## Crystals that contain oxygen: maximum atomic spin moments

This file holds maximum atomic spin moments for 16 crystals that contain oxygen. The values come from r2SCAN+rVV10 calculations run in the unnamed plane-wave code. The crystal structures were relaxed with PBE before these calculations. The column for mean atomic mass is taken from the formula. No calculation was needed for it.

| crystal | structure | max. spin moment of an atom (μB) | mean atomic mass (u) |
|---|---|---|---|
| SrRu2PbO6 | I-42m | 1.13 | 59 |
| Cr3WO8 | Pm | 2.23 | 39 |
| SrZrFe2O6 | P4/mmm | 3.10 | 39 |
| TiCoO3 | R-3 | 2.54 | 31 |
| Y4TiNi3O12 | P-1 | 1.50 | 39 |
| FeAgO2 | Cmcm | 3.89 | 49 |
| MnZnO2 | P1 | 3.92 | 38 |
| YNiO3 | Pnma | 0.96 | 39 |
| Be3CuO4 | Amm2 | 0.61 | 19 |
| Hf2FeCuO6 | R3 | 3.89 | 57 |
| VMnB2O6 | R-3 | 3.98 | 22 |
| TiTaMn2O6 | R3 | 4.10 | 43 |
| NiSnBi2O6 | Cm | 1.64 | 69 |
| TiCo2SnO6 | R3 | 2.58 | 38 |
| TiCo2WO8 | Amm2 | 2.82 | 40 |
| Cr3MoO8 | Pm | 2.17 | 32 |

TiTaMn2O6 has the largest maximum atomic spin moment in the table, 4.10 μB. Be3CuO4 has the smallest maximum atomic spin moment, 0.61 μB. Knowing the mean atomic mass of a crystal here does not help predict its maximum atomic spin moment. For the 3 crystals that contain manganese, the maximum atomic spin moment averages 4.00 μB. For the remaining crystals it averages 2.24 μB.